The table lists net spin moment per atom and density of states near the Fermi level for 13 crystals of space group P4/nmm, calculated with LDA in CP2K 2026.2. The geometries come from an earlier relaxation with PBEsol. The mean atomic mass is not a calculated result. It follows from the formula.

```
crystal,net moment per atom (μB),DOS within 0.2 eV of the Fermi level (states/eV per atom),mean atomic mass (u)
YMnSi,0.64,0.8,57
LaCrAsO,0.59,0.3,70
LaMnPO,0.33,0.6,60
YMnGa,0.82,0.9,71
VMnAs,0.00,1.1,60
Co2As,0.30,1.3,64
LaMnSi,0.60,0.8,74
Mn2As,1.68,0.5,62
KCrAs,0.00,0.8,55
FeNi,1.54,0.9,57
YMnAl,0.83,0.9,57
CaMnBi2,0.00,0.3,128
Mn2Sb,1.77,0.9,77
```

Sorting by density of states near the Fermi level leaves the net spin moment per atom without a clear pattern.